Crystals of three elements compared by effective electron mass and minimum direct gap

Using VASP with r2SCAN, we calculated the effective electron mass and minimum direct gap of 11 crystals of three elements. Here are the numbers. All calculations start from structures relaxed with PBE. The mean atomic mass needs no calculation of this kind, since the formula fixes it.

```
crystal	structure	electron mass (mₑ)	mean atomic mass (u)	minimum direct gap (eV)
Cd3PbS4	R3m	0.3	84.1	1.81
PbZrO3	Amm2	0.4	69.3	3.34
CdPdO2	Pmna	0.6	62.7	1.26
Al2SbAs	R3m	0.1	62.7	0.79
Zr3Hf2O10	I4/mmm	1.0	52.7	4.00
ScTaO4	I-4m2	0.5	48.3	3.44
Ga3InN4	P-6m2	0.1	47.5	1.11
YAlO3	cubic perovskite	0.5	32.8	4.00
Al3InN4	P-6m2	0.2	31.5	2.55
ScAlO3	R3m	1.6	24.0	4.91
Mg2Al2O5	P-1	0.4	20.3	4.01
```

Broadly speaking, the crystals whose minimum direct gap is larger are also the ones whose effective electron mass is larger. One exception is Mg2Al2O5 compared with CdPdO2: Mg2Al2O5 has the larger minimum direct gap of the two (4.01 eV against 1.26 eV), yet its effective electron mass is smaller (0.4 mₑ against 0.6 mₑ).